**Table of volume per atom and maximum zone-centre phonon frequency without LO shift for crystals of space group P-3m1**

The 13 crystals of space group P-3m1 in the table come with their volume per atom and maximum zone-centre phonon frequency without LO shift. These are PET-OMAD-S results from UPET.

| crystal | volume per atom (Å³) | max. phonon at Γ, no LO shift (cm⁻¹) |
|---|---|---|
| Hg3Te2Se | 25.598 | 114.2 |
| LiAuSn2 | 21.964 | 385.1 |
| Cd3Te2Se | 25.410 | 132.3 |
| SrMg2Sb2 | 29.520 | 232.9 |
| Ti3Mo3C2O4 | 10.030 | 687.9 |
| IrRu | 13.661 | 259.0 |
| Ga3Ni2 | 13.527 | 268.6 |
| BaMg2Sb2 | 31.593 | 230.2 |
| CaMg2Sb2 | 27.690 | 240.2 |
| TaNbC2 | 11.392 | 657.1 |
| Mg3P2 | 19.223 | 336.6 |
| ZrW2N3 | 10.493 | 614.6 |
| Li2W3O9 | 12.227 | 909.0 |

In this table, the maximum zone-centre phonon frequency without LO shift tends to drop as the volume per atom rises. The tendency does not hold for LiAuSn2 compared with IrRu. LiAuSn2 has the larger volume per atom, 21.964 Å³ against 13.661 Å³. Its maximum zone-centre phonon frequency without LO shift of 385.1 cm⁻¹ is still higher than the 259.0 cm⁻¹ of IrRu.